### The band gaps of crystals of three elements

Calculations with HSE12s in VASP 6.6.1 gave the band gaps of 7 crystals of three elements. The table below shows the results. The geometries come from an earlier relaxation with r2SCAN+rVV10. The mean atomic mass depends only on the formula. The calculations do not affect it.

| crystal | structure | band gap (eV) | mean atomic mass (u) |
|---|---|---|---|
| Ga2Ge2Se5 | P-3m1 | 0.0 | 76 |
| Ga2Ge2Te5 | P-3m1 | 0.0 | 103 |
| InBN2 | P-6m2 | 0.0 | 38 |
| Ge4Te3Se | Pm | 0.5 | 94 |
| Ga2PN | Amm2 | 0.9 | 46 |
| GaBN2 | P-6m2 | 2.7 | 27 |
| AlBN2 | P-6m2 | 3.9 | 16 |

Only one element changes in the series AlBN2 3.9 eV, GaBN2 2.7 eV, InBN2 0.0 eV. Each step down the group lowers the band gap. The table shows a tendency. The larger the band gap, the lower the mean atomic mass, in most cases. Ge4Te3Se goes against this tendency when set beside InBN2. Its band gap is larger (0.5 eV against 0.0 eV). Its mean atomic mass is higher (94 u against 38 u). The 3 crystals that contain boron have a mean band gap of 2.2 eV. The others have a mean of 0.3 eV.